## Table of distance to the site's neighbours, change in volume per atom and maximum gap near the Fermi level for point defects in crystals that contain selenium

This table lists the distance to the site's neighbours, change in volume per atom and maximum gap near the Fermi level of 9 point defects in crystals that contain selenium, calculated with rev-vdW-DF2 in VASP.

```
crystal     crystal structure                      defect  mean distance to neighbours (Å)  change in volume (%)  max. gap near the Fermi level (eV)
ZrHf3Se5S3                 Cm   I-doped, cell of 24 atoms                           2.9433                 1.528                                 0.4
WSeS                       Pm                      25% Cl                           2.5592                 0.574                                 0.3
Ga2SeS                    R3m  As-doped, cell of 32 atoms                           2.4225                -0.254                                 0.7
WMoTe2Se2                P3m1   I-doped, cell of 24 atoms                           2.7774                -0.484                                 0.3
BiSbTeSe2                  Cm   S-doped, cell of 30 atoms                           2.7500                -0.509                                 0.3
Mo2Te3Se                 P3m1   S-doped, cell of 24 atoms                           2.4430                -0.788                                 0.5
Mo2TeSeS2                P3m1  As-doped, cell of 24 atoms                           2.5583                -1.086                                 0.2
W2Se3S                   P3m1   P-doped, cell of 24 atoms                           2.4352                -1.317                                 0.7
GaSe                    P-6m2                    6.25% Ir                           2.4168                -4.486                                 0.4
```

In most cases, the crystals with a larger change in volume per atom also show a larger distance to the site's neighbours. Not every pair fits. The change in volume per atom of As-doped Ga2SeS is larger than that of As-doped Mo2TeSeS2 (-0.254 % against -1.086 %), and still the distance to the site's neighbours of As-doped Ga2SeS is smaller (2.4225 Å against 2.5583 Å). Among these, I-doped ZrHf3Se5S3 has the largest distance to the site's neighbours (2.9433 Å) and GaSe with 6.25% Ir has the smallest distance to the site's neighbours (2.4168 Å).